The table below lists the minimum direct gap and mean nearest-neighbour distance of 10 crystals that contain tellurium. All values were calculated with r2SCAN in VASP 6.6.1.

| crystal | structure | minimum direct gap (eV) | mean nearest-neighbour distance (Å) |
|---|---|---|---|
| Cd4Hg2Te4SeS | C2 | 0.452 | 2.72 |
| CaTe | NiAs type | 2.378 | 3.21 |
| B2TeC | I-42d | 0.547 | 1.86 |
| ZnCd2Te3 | I-4m2 | 1.259 | 2.75 |
| KLiMgTe2 | I-4m2 | 3.023 | 3.01 |
| Cd3SnTeSe3 | P3m1 | 0.993 | 2.73 |
| Mg3TeSe2 | P6_3mc | 2.364 | 2.61 |
| Hf2Sn2TeS7 | Cm | 0.218 | 2.56 |
| Ga2In2Te3Se | Fmm2 | 0.718 | 2.86 |
| Zn3Te2Se | C222 | 0.923 | 2.60 |

Among these crystals, the minimum direct gap is largest for KLiMgTe2 and smallest for Hf2Sn2TeS7, with values of 3.023 eV and 0.218 eV respectively. When we compare minimum direct gap and mean nearest-neighbour distance, we find that the two tend to rise together: a larger minimum direct gap mostly goes with a larger mean nearest-neighbour distance. The trend does not hold for Mg3TeSe2 and Ga2In2Te3Se. Although the minimum direct gap of Mg3TeSe2 is larger (2.364 eV compared with 0.718 eV), its mean nearest-neighbour distance of 2.61 Å is smaller than the 2.86 Å of Ga2In2Te3Se.